## Crystals that contain chlorine and their volume per atom, elastic constant C13 and shear modulus

The table lists 12 crystals that contain chlorine. For each, it gives the volume per atom, elastic constant C13 and shear modulus. All values were calculated with PET-OMat-S in UPET.

```
crystal        structure  volume per atom (Å³)  C13 (GPa)  shear modulus (GPa)
Pt2NCl             P-4m2                  15.8     108.11                   24
Co2PCl             P-4m2                  14.7      56.57                   29
CuCl            wurtzite                  19.7      43.28                   11
CaSnPbCl6           P312                  31.0      22.14                   11
LiCl            wurtzite                  20.9      17.61                    9
Y2Mn2N3Cl3         P-6m2                  18.1      15.20                   20
Rb2GaTlCl6        P4/mmm                  31.5      11.47                    8
Cs2CdPbBr2Cl4     P4/mmm                  35.7      11.08                   10
Cs2SnPbCl6        P4/mmm                  36.8       8.88                    9
CsSnI2Cl          P4/mmm                  44.9       7.17                    8
K3BaSe2Cl         P4/mmm                  40.3       4.60                    7
CsTlICl             P4mm                  48.4       3.61                    4
```

The top value of the elastic constant C13 belongs to Pt2NCl: 108.11 GPa. The bottom value belongs to CsTlICl: 3.61 GPa. The elastic constant C13 tends to go against the volume per atom. Crystals whose volume per atom is larger mostly have an elastic constant C13 that is lower. Not every pair fits. CaSnPbCl6 has the larger volume per atom, 31.0 Å³ compared with 18.1 Å³ for Y2Mn2N3Cl3. Its elastic constant C13, 22.14 GPa, is higher than the 15.20 GPa of Y2Mn2N3Cl3. Group the crystals by whether they contain caesium. The 4 that do average 7.69 GPa in elastic constant C13. The others average 34.87 GPa.